# Crystals of space group P-4m2 that contain selenium and their calculated lattice parameter a and effective electron mass

This brief covers 11 crystals of space group P-4m2 that contain selenium. Their lattice parameter a and effective electron mass, as listed in the table, were calculated with HSE06 in the unnamed code.

| crystal | a (Å) | electron mass (mₑ) |
|---|---|---|
| Sc3AgAs2Se2 | 4.32 | 1.196 |
| In3AgAs2Se2 | 4.29 | 0.046 |
| MgCdSe2 | 4.29 | 0.166 |
| Zn2TeSe | 4.20 | 0.122 |
| Cd2SeO | 4.11 | 0.103 |
| Ga3AuAs2Se2 | 4.01 | 0.042 |
| Al3AgAs2Se2 | 3.99 | 0.159 |
| Ga3CuAs2Se2 | 3.99 | 0.079 |
| LiGa3As2Se2 | 3.99 | 0.119 |
| Zn2SeS | 3.93 | 0.165 |
| Zn2SeO | 3.73 | 0.150 |

Within this set, the effective electron mass shows no consistent dependence on the lattice parameter a.